This memo reports the maximum gap near the Fermi level and maximum atomic spin moment of 6 point defects in crystals that contain cadmium. All values were calculated with HSE06 using the unnamed code. Prior to these calculations, all structures were relaxed with r2SCAN.

```
crystal     crystal structure                                      defect  max. gap near the Fermi level (eV)  max. spin moment of an atom (μB)
In2CdO4                spinel                                    6.25% Mg                                2.19                               0.1
CdGeP2                  I-42d                                    6.25% Si                                0.85                               0.3
ZnCd5Se2S4                 Cm  Cd vacancy (site 2 of 5), cell of 23 atoms                                1.29                               0.4
CdSe                 wurtzite    far pair of Sn dopants, cell of 36 atoms                                0.36                               0.5
AlCd2AgTe4               Amm2                                      25% Fe                                1.10                               3.5
MnCdSe2                    Cm         Mn-on-Cd antisite, cell of 32 atoms                                2.03                               4.4
```

From these data, no systematic connection between maximum atomic spin moment and maximum gap near the Fermi level can be identified.